A table of crystals of space group Pmmm that contain silicon with densities

Here are 14 crystals of space group Pmmm that contain silicon. We calculated their densities with PBEsol, using VASP. Don't count the mean atomic mass as a result. It comes from the formula alone.

| crystal | density (g/cm³) | mean atomic mass (u) |
|---|---|---|
| TiTaSiGe | 8.83 | 82.4 |
| ZrTaSi2 | 8.29 | 82.1 |
| HfCoSi2 | 8.94 | 73.4 |
| ZrMoSiGe | 7.37 | 72.0 |
| Zr2TaNbSi4 | 7.18 | 71.1 |
| CsLaSi4 | 3.93 | 64.0 |
| ZrNbMo2Si4 | 6.64 | 61.0 |
| ZrNbSi2 | 6.06 | 60.1 |
| Hf2SiSnO8 | 7.74 | 52.6 |
| NbNiSi2 | 6.55 | 51.9 |
| ZrVSi2 | 5.47 | 49.6 |
| Ti3NbSi4 | 5.00 | 43.6 |
| Zr2SiSnO8 | 5.51 | 38.1 |
| HfSi3O8 | 5.94 | 32.6 |

Now compare the density with the mean atomic mass. A higher density mostly comes with a higher mean atomic mass. Here's an exception. The density of NbNiSi2, 6.55 g/cm³, is higher than the 3.93 g/cm³ of CsLaSi4. Even so, the mean atomic mass of NbNiSi2 is lower: 51.9 u, where CsLaSi4 has 64.0 u. Look at the volume per atom. For CsLaSi4 it is 27.07 Å³. For NbNiSi2 it is 13.16 Å³. Density is mean atomic mass over volume per atom. So CsLaSi4 ends up less dense, even with the heavier atoms. Here's a series where just one element moves down its group: ZrVSi2 5.47 g/cm³, ZrNbSi2 6.06 g/cm³, ZrTaSi2 8.29 g/cm³. Each step raises the density. For the density, the two ends are HfCoSi2 at 8.94 g/cm³ and CsLaSi4 at 3.93 g/cm³.